**Crystals of space group R3c that contain selenium: calculated mean nearest-neighbour distance and effective electron mass**

The table below lists the mean nearest-neighbour distance and effective electron mass of 6 crystals of space group R3c that contain selenium. All values were calculated with PBEsol in VASP 6.6.1.

```
crystal   mean nearest-neighbour distance (Å)  electron mass (mₑ)
Ag3SeNO3                               1.8586               0.527
LiTaSe3                                2.4869               0.339
Ag3AsSe3                               2.4933               0.390
Na3AsSe3                               2.6440               0.905
K3NbSe4                                2.7391               1.031
K3SbSe4                                2.7818               0.631
```

Among these crystals, the mean nearest-neighbour distance is largest for K3SbSe4 and smallest for Ag3SeNO3, with values of 2.7818 Å and 1.8586 Å respectively. When we compare effective electron mass and mean nearest-neighbour distance, we find that the two tend to rise together: a larger effective electron mass mostly goes with a larger mean nearest-neighbour distance. The tendency does not hold for every pair. Compare Ag3SeNO3 and LiTaSe3: Ag3SeNO3 has the larger effective electron mass (0.527 mₑ against 0.339 mₑ), while its mean nearest-neighbour distance is smaller (1.8586 Å against 2.4869 Å).